The table below lists the ionisation energy and mean nearest-neighbour distance of 14 films that contain gallium. All values were calculated with r2SCAN in VASP.

```
crystal	crystal structure	film	ionisation energy (eV)	mean nearest-neighbour distance (Å)
GaB2N3(100)	Imm2	8.2 Å	6.001	1.59
LiGaO2(010)	Pna2_1	9.6 Å	6.745	1.84
Ga2AsP(11-20)	R3m	3.9 Å	5.645	2.32
GaInS3(100)	C2/m	8.0 Å	7.074	2.36
GaInP2(11-20)	R3m	6.0 Å	5.528	2.39
Ga5As2P3(100)	C2	13.1 Å	5.013	2.40
GaAlAs2(11-20)	R3m	10.0 Å	5.385	2.44
GaIn3P4(010)	Cm	10.2 Å	5.432	2.44
GaInAs2(100)	Pmn2_1	16.5 Å	5.114	2.49
Al2GaSbAs2(100)	I-4m2	6.3 Å	5.127	2.49
GaInSbP(11-20)	P3m1	8.4 Å	5.038	2.49
Al4GaSb4As(010)	Cm	8.7 Å	5.137	2.57
Al4GaSb5(100)	Imm2	6.5 Å	5.081	2.66
GaIn2Te2Se(11-20)	P3m1	8.4 Å	4.676	2.76
```

As a rough trend, the ionisation energy is lower for crystals whose mean nearest-neighbour distance is larger. Al4GaSb4As(010) and Ga5As2P3(100) go against this tendency. Al4GaSb4As(010) has the larger mean nearest-neighbour distance of the two (2.57 Å against 2.40 Å), but its ionisation energy (5.137 eV) is higher than that of Ga5As2P3(100) (5.013 eV). GaIn2Te2Se(11-20) has the largest mean nearest-neighbour distance in the table (2.76 Å), while the smallest mean nearest-neighbour distance belongs to GaB2N3(100) (1.59 Å).